The table below lists the ionisation energy, effective electron mass and electron affinity of 6 sheets that contain selenium, as calculated with rVV10 in VASP.

| crystal | form | ionisation energy (eV) | electron mass (mₑ) | electron affinity (eV) |
|---|---|---|---|---|
| Hf4SeS7 | single layer | 6.37 | 0.410 | 5.232 |
| PbSeO3 | 3 layers | 5.99 | 0.464 | 3.191 |
| Al2Se5 | 2 layers | 5.44 | 0.262 | 4.169 |
| AsSe2 | single layer | 5.34 | 0.552 | 3.905 |
| MoSe2 | 4 layers | 5.14 | 0.759 | 4.254 |
| HfIn2Se3 | 2 layers | 4.09 | 0.466 | 3.789 |

Looking down the column for effective electron mass, we find the largest value for MoSe2 (0.759 mₑ) and the smallest for Al2Se5 (0.262 mₑ). Crystals with a higher ionisation energy mostly have a smaller effective electron mass. Not every pair fits, however. For Hf4SeS7 and Al2Se5 the ionisation energy is 6.37 eV and 5.44 eV, and the effective electron mass is 0.410 mₑ and 0.262 mₑ, so the higher ionisation energy here goes with the larger effective electron mass.